## A table of sheets that contain aluminium: electron affinity, minimum direct gap, energy above the bulk and ionisation energy

What follows is a set of 7 sheets that contain aluminium, with the electron affinity, minimum direct gap, energy above the bulk and ionisation energy of each worked out by calculation with r2SCAN+D3(BJ) in the unnamed code.

| crystal | form | electron affinity (eV) | minimum direct gap (eV) | energy above the bulk (J/m²) | ionisation energy (eV) |
|---|---|---|---|---|---|
| Al2Se5 | 2 layers | 3.9 | 1.82 | 0.30 | 5.578 |
| AlGaTe2 | 2 layers | 3.7 | 2.27 | 0.25 | 5.431 |
| Al2GaTe3 | 2 layers | 3.3 | 1.96 | 0.24 | 5.154 |
| MgAl2H8 | 2 layers | 2.8 | 5.59 | 0.40 | 8.143 |
| Al2Si4O11 | 2 layers | 2.2 | 5.05 | 0.26 | 7.270 |
| AlCl3 | 3 layers | 2.2 | 6.05 | 0.20 | 8.159 |
| AlHO2 | 2 layers | 0.7 | 5.23 | 1.03 | 5.966 |

The electron affinity spans the range from 0.7 eV for AlHO2 to 3.9 eV for Al2Se5. The minimum direct gap and the electron affinity pull in opposite directions for most of these crystals, a larger minimum direct gap generally coming with a smaller electron affinity. One pair that breaks the pattern is MgAl2H8 and Al2Si4O11. Although MgAl2H8 has a larger minimum direct gap (5.59 eV, compared with 5.05 eV for Al2Si4O11), its electron affinity is larger (2.8 eV, compared with 2.2 eV).